Listed are 10 point defects in crystals that contain magnesium with their substitution energy, distance to the site's neighbours and change in volume per atom, as calculated in MACE 0.3.16 with MACE-MPA-0.

```
crystal     crystal structure                                                               defect  substitution energy (eV)  mean distance to neighbours (Å)  change in volume (%)
MgCo2                P6_3/mmc                                           Ni-doped, cell of 36 atoms                     −0.23                            2.459                   0.0
MgZnCd4Te6                 Cm                                           Al-doped, cell of 36 atoms                      0.52                            2.694                  −1.0
MgZnTe2                 P-4m2                                           Ga-doped, cell of 32 atoms                      0.66                            2.737                  −0.4
MgCu2Sn              P6_3/mmc                                           Pb-doped, cell of 24 atoms                      0.73                            3.033                   1.4
MgCo2S4                spinel                                            I-doped, cell of 28 atoms                      1.15                            2.604                   2.2
SrMg2N2                  P4mm                                           Si-doped, cell of 40 atoms                      1.60                            2.712                   3.0
MgScGaSnN4                 Pm  Si-doped, +3.6% biaxial strain in the (100) plane, cell of 32 atoms                      3.45                            2.445                   3.1
CaMgF4                 P4/mmm                                           Na-doped, cell of 24 atoms                      5.42                            2.414                   0.4
MgAl2O4                  Cmcm                                            S-doped, cell of 70 atoms                      5.87                            2.212                   2.4
MgScGaO4                  R3m                                           Au-doped, cell of 28 atoms                      7.02                            2.256                   2.8
```

A tendency showed between substitution energy and change in volume per atom: the two mostly rose together. The comparison of Na-doped CaMgF4 with I-doped MgCo2S4 ran the other way. With 5.42 eV against 1.15 eV, Na-doped CaMgF4 had the higher substitution energy, yet its change in volume per atom of 0.4 % was smaller than the 2.2 % of I-doped MgCo2S4.

S-doped MgAl2O4 and Si-doped SrMg2N2 were a further exception: S-doped MgAl2O4 had the higher substitution energy (5.87 eV against 1.60 eV), yet its change in volume per atom was smaller than that of Si-doped SrMg2N2 (2.4 % against 3.0 %). At the top of the range in change in volume per atom stood Si-doped MgScGaSnN4 with 3.1 %, and at the bottom Al-doped MgZnCd4Te6 with −1.0 %. Each defect was neutral, and its energy was calculated for exchange of atoms with the pure elements.